Calculated work function, surface energy and mean nearest-neighbour distance for films with (100) faces

Each of the 10 films with (100) faces in the table was calculated with PBE in Quantum ESPRESSO, and the table gives the resulting work function, surface energy and mean nearest-neighbour distance.

| crystal | crystal structure | film | work function (eV) | surface energy (J/m²) | mean nearest-neighbour distance (Å) |
|---|---|---|---|---|---|
| Hf2SiPb(100) | Pmn2_1 | 4.0 Å | 4.3 | 1.0 | 2.77 |
| AlNiCu(100) | I4mm | 7.4 Å | 4.4 | 1.8 | 2.46 |
| PdPb2(100) | I4/mcm | 10.5 Å | 3.9 | 0.5 | 2.88 |
| LaScSi(100) | I4/mmm | 4.3 Å | 2.8 | 1.0 | 2.80 |
| Cu5Pd(100) | C2/m | 6.3 Å | 4.9 | 1.4 | 2.57 |
| TiFeSb4(100) | I422 | 6.6 Å | 4.8 | 0.6 | 2.69 |
| HfSnO4(100) | Cmmm | 3.4 Å | 6.1 | 1.5 | 2.05 |
| MnP(100) | Pnma | 7.8 Å | 4.9 | 2.4 | 2.29 |
| CoAuGe2(100) | Pmn2_1 | 3.6 Å | 4.5 | 0.8 | 2.36 |
| Pt3W(100) | I4/mmm | 5.9 Å | 5.3 | 2.4 | 2.70 |

Among these crystals, HfSnO4(100) has the largest work function, 6.1 eV, and LaScSi(100) has the smallest, 2.8 eV. On the whole, work function and mean nearest-neighbour distance move in opposite directions here: where the work function is larger, the mean nearest-neighbour distance is mostly smaller. The tendency does not hold for Pt3W(100) and CoAuGe2(100). Although the work function of Pt3W(100) is larger (5.3 eV compared with 4.5 eV), its mean nearest-neighbour distance of 2.70 Å is larger than the 2.36 Å of CoAuGe2(100).